Calculated distance to the site's neighbours and change in volume per atom of point defects in crystals that contain ruthenium

The distance to the site's neighbours and change in volume per atom of 14 point defects in crystals that contain ruthenium are shown below. They were computed with SevenNet at the SevenNet-l3i5 level.

| crystal | crystal structure | defect | mean distance to neighbours (Å) | change in volume (%) |
|---|---|---|---|---|
| NiRuSi4 | Cmmm | Pt-doped, +3% biaxial strain in the (110) plane, cell of 24 atoms | 2.53 | 0.58 |
| CoNi4Ru3 | P2/m | Rh-doped, cell of 32 atoms | 2.62 | 1.60 |
| PtRu3O8 | Cmmm | 6.25% N | 1.96 | 0.02 |
| IrRuO4 | Cmmm | N-doped, −1.5% biaxial strain in the (100) plane, cell of 24 atoms | 1.95 | -0.18 |
| GdRu2Si2 | I4/mmm | 10% Au | 2.54 | 1.04 |
| LaRu3Si2 | P6/mmm | 8.33% Ga | 2.60 | 0.61 |
| Ti3CoRuMo | P4mm | 16.7% Ta, +0.5% biaxial strain in the (001) plane | 2.73 | 1.21 |
| FeNi4Ru3 | R-3m | 25% Co | 2.58 | -0.06 |
| NbRu3 | P4/mmm | 8.33% Cu, −1.6% biaxial strain in the (001) plane | 2.72 | -1.15 |
| ZrRuAs | P-62m | Nb-doped, cell of 27 atoms | 3.05 | -0.77 |
| Ru | hcp | 6.25% Co | 2.67 | -1.35 |
| Al2NiRu | P4/mmm | 12.5% Pd | 2.76 | -0.14 |
| Al4CuRu | I422 | Ni-doped, cell of 24 atoms | 2.53 | -0.85 |
| TaNbCoRu5 | Immm | Zr-doped, cell of 32 atoms | 2.81 | 0.84 |

Among these crystals, the distance to the site's neighbours is largest for Nb-doped ZrRuAs and smallest for N-doped IrRuO4. The values are 3.05 Å and 1.95 Å. In this table, the change in volume per atom and the distance to the site's neighbours show no clear relation.